## Crystals of space group F-43m: formation energy, volume per atom and density

Calculated values (AM05, SIESTA 5.4.2) of the formation energy, volume per atom and density are tabulated for 11 crystals of space group F-43m.

```json
[
  {"crystal": "Al5AuS8", "formation energy (eV/atom)": -0.903, "volume per atom (Å³)": 18.493, "density (g/cm³)": 3.77},
  {"crystal": "Hg4TeO7", "formation energy (eV/atom)": -0.367, "volume per atom (Å³)": 17.543, "density (g/cm³)": 8.22},
  {"crystal": "Al5CuS8", "formation energy (eV/atom)": -0.981, "volume per atom (Å³)": 17.714, "density (g/cm³)": 3.05},
  {"crystal": "Zn2SeS", "formation energy (eV/atom)": -0.698, "volume per atom (Å³)": 20.881, "density (g/cm³)": 4.81},
  {"crystal": "BaSrNiMoO6", "formation energy (eV/atom)": -2.293, "volume per atom (Å³)": 12.453, "density (g/cm³)": 6.34},
  {"crystal": "LiTi4CuS8", "formation energy (eV/atom)": -1.359, "volume per atom (Å³)": 17.731, "density (g/cm³)": 3.47},
  {"crystal": "Al5AgS8", "formation energy (eV/atom)": -0.940, "volume per atom (Å³)": 18.590, "density (g/cm³)": 3.19},
  {"crystal": "ZnAl4CdO8", "formation energy (eV/atom)": -2.499, "volume per atom (Å³)": 10.134, "density (g/cm³)": 4.84},
  {"crystal": "KCaZrTaO6", "formation energy (eV/atom)": -3.088, "volume per atom (Å³)": 13.244, "density (g/cm³)": 5.61},
  {"crystal": "Li2AgBi", "formation energy (eV/atom)": -0.352, "volume per atom (Å³)": 19.468, "density (g/cm³)": 7.05},
  {"crystal": "CdHgS2", "formation energy (eV/atom)": -0.531, "volume per atom (Å³)": 24.999, "density (g/cm³)": 6.26}
]
```

Where the formation energy is higher, the volume per atom is mostly larger too. An exception is Hg4TeO7: its formation energy is higher than that of Al5AgS8 (−0.367 eV/atom against −0.940 eV/atom), yet its volume per atom is smaller (17.543 Å³ against 18.590 Å³). A further exception is found for Li2AgBi and CdHgS2: Li2AgBi has the higher formation energy (−0.352 eV/atom against −0.531 eV/atom), yet its volume per atom is smaller than that of CdHgS2 (19.468 Å³ against 24.999 Å³).